### Computed values of volume per atom and density for crystals of three elements

For 11 crystals of three elements, the volume per atom and density were calculated with LDA in SIESTA, and the results are collected in the following table. No calculation enters the mean atomic mass, which is fixed by the formula of each crystal.

```
crystal              mean atomic mass (u)  volume per atom (Å³)  density (g/cm³)
LiRhO2 (R-3m)                       35.46                 9.005            6.539
BaHfH6 (C2/m)                       40.23                 9.026            7.402
Ta3CN2 (R32)                        97.15                10.582           15.245
TiTaSi4 (F222)                      56.86                13.775            6.854
TiSeS (P2_1/m)                      52.97                18.805            4.677
Mo4Se7S (R3m)                       80.72                19.262            6.959
NbMo3Se8 (Pmm2)                     84.38                19.881            7.047
Hf2SeS3 (Cm)                        88.69                21.312            6.910
Cr2SbTe2 (P6_3/mmc)                 96.19                22.499            7.099
NbAsI (P3m1)                        98.24                22.962            7.105
HgZnTe2 (P-4m2)                    130.29                30.689            7.050
```

Among the crystals listed, HgZnTe2 has the largest volume per atom, at 30.689 Å³, whereas the smallest volume per atom, 9.005 Å³, belongs to LiRhO2. The volume per atom tends to be larger where the mean atomic mass is higher.

Comparison of Ta3CN2 with Mo4Se7S shows a departure from this pattern. The mean atomic mass of Ta3CN2 is higher (97.15 u compared with 80.72 u), whereas its volume per atom is smaller (10.582 Å³ compared with 19.262 Å³). A nearly equal mean atomic mass is found for Ta3CN2 (97.15 u) and Cr2SbTe2 (96.19 u), whereas the volume per atom is 10.582 Å³ for the former and 22.499 Å³ for the latter.